Calculated elastic constant C33, Debye temperature and density of crystals that contain hafnium

For 7 crystals that contain hafnium I computed elastic constant C33, Debye temperature and density at the PET-OMAD-S level in UPET. The table gives the values.

| crystal | C33 (GPa) | elastic Debye temperature (K) | density (g/cm³) |
|---|---|---|---|
| Hf5C2N3 (R-3m) | 428 | 508.3 | 13.57 |
| Hf3Be (P6_3/mmc) | 145 | 217.3 | 12.31 |
| Hf3Cu4As2 (P-62m) | 191 | 298.5 | 11.48 |
| ZrHf2N2 (R-3m) | 339 | 420.3 | 11.47 |
| Hf2TiC2N (P3m1) | 439 | 584.8 | 10.91 |
| ZrHfCN (P4/mmm) | 531 | 570.9 | 10.22 |
| HfZnCu2S4 (I-4) | 101 | 239.2 | 5.40 |

Of all the crystals, Hf2TiC2N has the highest Debye temperature, at 584.8 K, and Hf3Be has the lowest, at 217.3 K. The elastic constant C33 and the Debye temperature tend to rise together: a higher elastic constant C33 usually comes with a higher Debye temperature. This does not hold for Hf3Be and HfZnCu2S4. Although Hf3Be has the higher elastic constant C33 (145 GPa against 101 GPa), its Debye temperature of 217.3 K is lower than that of HfZnCu2S4, 239.2 K. The mean Debye temperature is 521.1 K for the 4 crystals that contain nitrogen and 251.7 K for those that do not.